Films with (100) faces compared by surface energy and mean nearest-neighbour distance

Listed below are 18 films with (100) faces, each with its surface energy and mean nearest-neighbour distance, all calculated with PBEsol as implemented in GPAW.

| crystal | crystal structure | film | surface energy (J/m²) | mean nearest-neighbour distance (Å) |
|---|---|---|---|---|
| WAs2(100) | C2/m | 15.8 Å | 1.4 | 2.5472 |
| Nb2O5(100) | C2/m | 6.4 Å | 0.8 | 1.8513 |
| Si2Ge2SnC(100) | I-4m2 | 7.3 Å | 0.5 | 2.2388 |
| InAg(100) | C2/m | 7.2 Å | 0.6 | 2.9005 |
| Al2CuAu(100) | P2_1/m | 12.4 Å | 1.3 | 2.5015 |
| TiSiO4(100) | Cmmm | 9.4 Å | 0.9 | 1.7849 |
| HfTiSi3Ge(100) | C2 | 8.6 Å | 1.8 | 2.5390 |
| NaNO2(100) | Imm2 | 7.1 Å | 0.2 | 1.5358 |
| VSbTe4(100) | Pmn2_1 | 3.6 Å | 0.3 | 2.5310 |
| BaZn2Sn2(100) | P4/nmm | 4.7 Å | 0.7 | 2.8077 |
| CoAuSiGe(100) | Pmn2_1 | 5.4 Å | 1.4 | 2.3253 |
| Rb4PCl(100) | Pmn2_1 | 10.7 Å | 0.2 | 3.2262 |
| MgPb(100) | Pmma | 16.0 Å | 0.4 | 3.1813 |
| LaPd2Ge2(100) | I4/mmm | 4.3 Å | 1.3 | 2.5505 |
| CoGe(100) | C2/m | 5.7 Å | 2.0 | 2.3405 |
| Nb2AsP(100) | Pmm2 | 11.8 Å | 2.6 | 2.5128 |
| KC(100) | Immm | 11.7 Å | 0.3 | 2.0947 |
| Sc5InN6(100) | C2/m | 6.8 Å | 1.4 | 2.2042 |

The table offers no clear connection between the mean nearest-neighbour distance of a crystal and its surface energy. A similar mean nearest-neighbour distance does not guarantee a similar surface energy: WAs2(100) and VSbTe4(100), at 2.5472 Å and 2.5310 Å, have a surface energy of 1.4 J/m² and 0.3 J/m² respectively.